## Computed electron affinity and band gap for sheets that contain tin

The table below lists the electron affinity and band gap of 7 sheets that contain tin. All values were calculated with PBE in CP2K.

```
crystal        electron affinity (eV)  band gap (eV)
TiSn2Se6                          5.9          0.000
Sn4TeSe4S3                        5.4          0.686
GeSnSb4Te2Se6                     5.0          0.467
ZnSnI4                            4.0          1.594
Sc2SnTe4                          4.5          0.628
GeSnI4                            3.9          1.906
Ge3SnC4                           2.7          2.056
```

The electron affinity and the band gap tended to move in opposite directions: where the electron affinity was larger, the band gap was usually smaller. An exception to this tendency was Sn4TeSe4S3: its electron affinity was larger than that of GeSnSb4Te2Se6 (5.4 eV against 5.0 eV), yet its band gap was larger (0.686 eV against 0.467 eV). The electron affinity was largest for TiSn2Se6, at 5.9 eV, and smallest for Ge3SnC4, at 2.7 eV. For the rest of the table the mean electron affinity was 3.8 eV, whereas for the 3 crystals that contain selenium it was 5.4 eV.